The values of shear modulus, mean nearest-neighbour distance and density shown here for 9 crystals that contain selenium come from PET-MAD-S 1.6+D3(BJ) calculations carried out in UPET 0.3.1. The mean atomic mass was worked out from the formula of each crystal, not from the calculations.

| crystal | structure | shear modulus (GPa) | mean nearest-neighbour distance (Å) | mean atomic mass (u) | density (g/cm³) |
|---|---|---|---|---|---|
| WMoSe3S | Pmn2_1 | 33 | 2.487 | 91.5 | 7.6 |
| MoTeSe | R3m | 33 | 2.598 | 100.8 | 7.4 |
| Bi3SbTe3Se2S | Cm | 13 | 2.884 | 132.2 | 7.1 |
| Bi2Sb2Se3S3 | Cm | 22 | 2.789 | 99.5 | 6.3 |
| ZnPbTeSe | R3m | 12 | 2.683 | 119.8 | 6.2 |
| WMo3Se2S6 | Pmm2 | 40 | 2.422 | 68.5 | 6.1 |
| SbAsTeSe2 | P2/m | 20 | 2.757 | 96.4 | 6.0 |
| Sb2TeSeS | P2/m | 20 | 2.799 | 96.4 | 5.7 |
| In3TeSeS | Cm | 14 | 2.620 | 97.2 | 5.3 |

In this set, ZnPbTeSe has the lowest shear modulus, at 12 GPa, and WMo3Se2S6 the highest shear modulus, at 40 GPa. On the whole, crystals with a higher shear modulus have a lower mean atomic mass, though the trend is not strict. One exception is MoTeSe against SbAsTeSe2: MoTeSe has the higher shear modulus (33 GPa against 20 GPa), yet its mean atomic mass is higher, at 100.8 u compared with 96.4 u.